Below are change in volume per atom, substitution energy and maximum gap near the Fermi level of 8 point defects in crystals that contain selenium, all computed with PBE in VASP.

\begin{tabular}{lrrrrr}
\hline
crystal & crystal structure & defect & change in volume (\%) & substitution energy (eV) & max. gap near the Fermi level (eV) \\
\hline
PtSnSe4 & Imma & In-doped, cell of 24 atoms & 1.43 & 0.421 & 0.4 \\
Cd2TeSe & R3m & As-doped, cell of 28 atoms & -0.37 & 1.748 & 0.3 \\
Cd2SeS & P3m1 & In-doped, cell of 36 atoms & 1.01 & 0.658 & 0.5 \\
PbSe & rock salt & Cl-doped, cell of 32 atoms & 0.33 & -0.229 & 0.2 \\
Mg2SeS & P3m1 & Cl-doped, cell of 32 atoms & 1.04 & 1.235 & 2.4 \\
NbCu3Se4 & P-43m & As-doped, cell of 32 atoms & -0.01 & 1.583 & 1.2 \\
Pb6Te5Se & C2/m & P-doped, cell of 24 atoms & -3.02 & 1.529 & 0.6 \\
Zr2SeO3 & Pmm2 & Nb-doped, cell of 24 atoms & -1.19 & 2.226 & 1.3 \\
\hline
\end{tabular}

As change in volume per atom rises, substitution energy mostly falls. Compare As-doped Cd2TeSe with P-doped Pb6Te5Se. With -0.37 %, As-doped Cd2TeSe has the larger change in volume per atom (against -3.02 %), yet its substitution energy of 1.748 eV is higher than the 1.529 eV of P-doped Pb6Te5Se. Substitution energy ranges from -0.229 eV for Cl-doped PbSe to 2.226 eV for Nb-doped Zr2SeO3.

Neutral defects only. The energies assume atoms are exchanged with the pure elements.